Calculated ionisation energy and band gap for 6 films with (010) faces. Method: PBE. Code: CP2K.

```
crystal        crystal structure                     film  ionisation energy (eV)  band gap (eV)
ScInN2(010)                 Cmmm                   11.5 Å                   3.864            0.2
SnS(010)                    Pnma                    6.0 Å                   5.167            1.0
KYC4(010)                   C2/m                    7.7 Å                   5.660            2.7
CdGeSnO4(010)                  –  10 Å, Ge at the surface                   6.135            1.5
YTaO4(010)                  P2/c                   11.1 Å                   7.618            4.1
TiO2(010)                   Pnma                    5.6 Å                   7.933            3.4
```

YTaO4(010) has the largest band gap in the table, 4.1 eV. ScInN2(010) has the smallest, 0.2 eV. Sorting by band gap roughly sorts by ionisation energy too. A larger band gap mostly goes with a higher ionisation energy. Compare KYC4(010) and CdGeSnO4(010). KYC4(010) has the larger band gap, 2.7 eV against 1.5 eV. But its ionisation energy is lower, 5.660 eV against 6.135 eV. 3 crystals contain oxygen. Their mean band gap is 3.0 eV. The others average 1.3 eV.